## Calculated maximum atomic spin moment and formation energy for crystals that contain barium

For 10 crystals that contain barium, I calculated the maximum atomic spin moment and formation energy with PBE+U in VASP 6.6.1, and the results are in the table below. One caveat: calculations like these can't show that every crystal here can be made, and some exist only on paper.

\begin{tabular}{lrrr}
\hline
crystal & structure & max. spin moment of an atom (μB) & formation energy (eV/atom) \\
\hline
Ba3NiRuO6 & C2/c & 1.75 & -2.30 \\
BaNiC2O6 & C2/m & 1.83 & -2.15 \\
BaLaCr2O6 & Pmn2\_1 & 2.59 & -2.83 \\
Ba4Cr3O10 & I4/mmm & 2.60 & -2.59 \\
Ba2CoSO6 & C2 & 2.66 & -2.16 \\
BaCoP2O7 & P-1 & 2.75 & -2.78 \\
Ba4Mg3CoF16 & Cm & 2.80 & -3.85 \\
BaMn3Co4O12 & Im-3 & 3.95 & -1.69 \\
Ba3Fe2Si4O14 & C2 & 4.28 & -3.01 \\
BaEu2Ir4Si16 & I4/mmm & 6.68 & -0.42 \\
\hline
\end{tabular}

The formation energy and the maximum atomic spin moment don't seem to be related in any clear way here. BaEu2Ir4Si16 has the highest formation energy in the table, at -0.42 eV/atom, and Ba4Mg3CoF16 the lowest, at -3.85 eV/atom.